### On the volume per atom, elastic constant C13 and shear modulus of crystals of space group R-3m that contain oxygen

The following table holds calculated volume per atom, elastic constant C13 and shear modulus for 10 crystals of space group R-3m that contain oxygen. The calculations used SevenNet-0 and were run in SevenNet.

<table>
<tr><th>crystal</th><th>volume per atom (Å³)</th><th>C13 (GPa)</th><th>shear modulus (GPa)</th></tr>
<tr><td>Hf4C3O</td><td>12.4</td><td>150.6</td><td>108</td></tr>
<tr><td>AlAuO2</td><td>11.5</td><td>126.7</td><td>57</td></tr>
<tr><td>MgGeO2</td><td>11.1</td><td>107.3</td><td>42</td></tr>
<tr><td>Zn2AlIn3O8</td><td>12.4</td><td>98.9</td><td>56</td></tr>
<tr><td>Sr2Pt3O8</td><td>14.7</td><td>87.6</td><td>38</td></tr>
<tr><td>Mg4ZnO5</td><td>9.8</td><td>76.0</td><td>81</td></tr>
<tr><td>Cu3AgO2</td><td>14.0</td><td>74.4</td><td>11</td></tr>
<tr><td>GaAgO2</td><td>12.6</td><td>69.8</td><td>39</td></tr>
<tr><td>TlAgO2</td><td>17.1</td><td>62.0</td><td>16</td></tr>
<tr><td>K2ZnS2O6</td><td>14.2</td><td>22.8</td><td>23</td></tr>
</table>

- In most cases, where the elastic constant C13 is higher, the shear modulus is higher too.
- MgGeO2 and Mg4ZnO5 go against this tendency: MgGeO2 has the higher elastic constant C13 of the two (107.3 GPa against 76.0 GPa), yet its shear modulus, 42 GPa, is lower than that of Mg4ZnO5, 81 GPa.
- The elastic constant C13 ranges from 22.8 GPa for K2ZnS2O6 to 150.6 GPa for Hf4C3O.